**Calculated minimum optical phonon frequency, transverse speed of sound and maximum zone-centre phonon frequency without LO shift for crystals of space group Pm**

This memo covers 8 crystals of space group Pm. For each one the table gives the minimum optical phonon frequency, transverse speed of sound and maximum zone-centre phonon frequency without LO shift, calculated with PET-OMat-S+D3(BJ) in UPET 0.3.1.

\begin{tabular}{lrrr}
\hline
crystal & min. optical phonon at Γ (cm⁻¹) & transverse speed of sound (km/s) & max. phonon at Γ, no LO shift (cm⁻¹) \\
\hline
AlGa3In4N8 & 72.33 & 3.446 & 736 \\
Al4SbAsP2 & 38.68 & 3.272 & 423 \\
Nb3Al3N8 & 85.74 & 3.209 & 943 \\
Ga4SbAsP2 & 37.18 & 2.814 & 349 \\
In4SbAsP2 & 27.75 & 2.188 & 297 \\
Zn3HgSeS3 & 14.19 & 2.131 & 315 \\
Mg4Te2SeS & 29.92 & 1.885 & 342 \\
Mn3HgSeS3 & 21.57 & 1.723 & 291 \\
\hline
\end{tabular}

Of all entries, AlGa3In4N8 shows the highest transverse speed of sound (3.446 km/s), while Mn3HgSeS3 shows the lowest transverse speed of sound (1.723 km/s). Sorting the table by transverse speed of sound puts most crystals in a similar order by maximum zone-centre phonon frequency without LO shift, so a higher transverse speed of sound usually means a higher maximum zone-centre phonon frequency without LO shift. I find that In4SbAsP2 and Mg4Te2SeS break the tendency. In4SbAsP2 has the higher transverse speed of sound (2.188 km/s to 1.885 km/s), while its maximum zone-centre phonon frequency without LO shift, 297 cm⁻¹, is lower than that of Mg4Te2SeS, 342 cm⁻¹. The transverse speed of sound of Al4SbAsP2, 3.272 km/s, is close to that of Nb3Al3N8, 3.209 km/s. Their maximum zone-centre phonon frequencies without LO shift are not close: 423 cm⁻¹ for Al4SbAsP2 and 943 cm⁻¹ for Nb3Al3N8.

Some of these crystals exist only on paper, and calculations like these do not show which of them can be made.